**Worked example with crystals of three elements and their volume per atom, Poisson's ratio and elastic constant C11**

Each row of the table below is one of 12 crystals of three elements. The columns give the volume per atom, Poisson's ratio and elastic constant C11, which we calculated with r2SCAN in VASP.

| crystal | structure | volume per atom (Å³) | Poisson's ratio | C11 (GPa) |
|---|---|---|---|---|
| B2AsP | P-4m2 | 12.63 | 0.128 | 377 |
| Ga4SbAs3 | P6_3mc | 24.23 | 0.236 | 129 |
| K5Sr2P3 | I4/mmm | 33.59 | 0.248 | 41 |
| In3As2P | I-4m2 | 27.54 | 0.284 | 109 |
| MgSnN2 | R3m | 14.06 | 0.291 | 246 |
| YRh3B | Pm-3m | 14.59 | 0.297 | 372 |
| In2PN | P-4m2 | 20.25 | 0.317 | 163 |
| Al3Ni4Sn | Im-3m | 12.68 | 0.317 | 219 |
| KTlCl2 | P-3m1 | 32.13 | 0.330 | 26 |
| MnTlF3 | cubic perovskite | 15.19 | 0.333 | 128 |
| CaWO3 | cubic perovskite | 12.32 | 0.381 | 427 |
| Cd3PbTe4 | P-43m | 38.37 | 0.447 | 43 |

The highest Poisson's ratio in the table belonged to Cd3PbTe4, with 0.447, and the lowest to B2AsP, with 0.128. Sorting the crystals by elastic constant C11 did not put the Poisson's ratio in any clear order.

We split the table into two groups. The 3 crystals that contain arsenic had a mean Poisson's ratio of 0.216, and the rest had a mean of 0.329. With an elastic constant C11 of 377 GPa, B2AsP was almost level with YRh3B at 372 GPa. The Poisson's ratio, however, was 0.128 for B2AsP and 0.297 for YRh3B.